Films that contain tungsten: work function and density of states near the Fermi level

Listed here are 20 films that contain tungsten with their work function and density of states near the Fermi level. I obtained every value from PBE calculations run in CP2K 2026.2. Before these calculations, I relaxed all structures with PBEsol.

```
crystal           crystal structure                     film  work function (eV)  DOS within 0.2 eV of the Fermi level (states/eV per atom)
VW(010)                        Cmmm                    4.4 Å                4.64                                                        1.4
TiW4(010)                      Fmmm                    6.7 Å                4.79                                                        1.1
TaW3(110)                     Fm-3m                    6.7 Å                4.81                                                        1.0
WMo(010)                       Imma                    6.7 Å                4.89                                                        0.9
CoWB(001)                      Pnma                    6.6 Å                4.19                                                        0.9
TaW(010)                       Cmmm                    9.1 Å                4.76                                                        0.8
Ta2Nb3WC3(11-20)                  –    9 Å, W at the surface                3.75                                                        0.7
TaNbW2Mo2(010)                 Amm2                    9.0 Å                4.66                                                        0.7
V2WC3(10-10)                  P-62c                   12.8 Å                4.12                                                        0.7
WMoC(11-20)                    P3m1                    7.6 Å                4.06                                                        0.7
ReW2Mo4(0001)                     –  13 Å, Re at the surface                4.46                                                        0.6
VWSi4(010)                     Cmmm                    7.8 Å                4.36                                                        0.6
NbWO4(010)                     Cmmm                    3.5 Å                5.21                                                        0.6
WMoN2(11-20)                  P-6m2                    4.3 Å                4.24                                                        0.6
WMoN(110)                      Imma                    7.4 Å                4.28                                                        0.6
WC(001)                        Cmcm                    8.9 Å                4.64                                                        0.6
TaNbW2O8(010)                  Cmm2                    7.0 Å                5.02                                                        0.5
Nb2WCN2(010)                   Amm2                    8.8 Å                4.23                                                        0.5
WMoSi4(101)                  P4/mmm                    8.9 Å                5.09                                                        0.5
Ti2NbW3C6(010)                 C2/m                   13.8 Å                4.28                                                        0.4
```

In this set, knowing the work function of a crystal tells little about its density of states near the Fermi level. The 6 crystals that contain carbon have a mean work function of 4.18 eV, against 4.67 eV for the others.

CoWB(001) and Nb2WCN2(010) have nearly the same work function (4.19 eV and 4.23 eV) but clearly different density of states near the Fermi level (0.9 states/eV per atom and 0.5 states/eV per atom). The work function ranges from 3.75 eV for Ta2Nb3WC3(11-20) to 5.21 eV for NbWO4(010).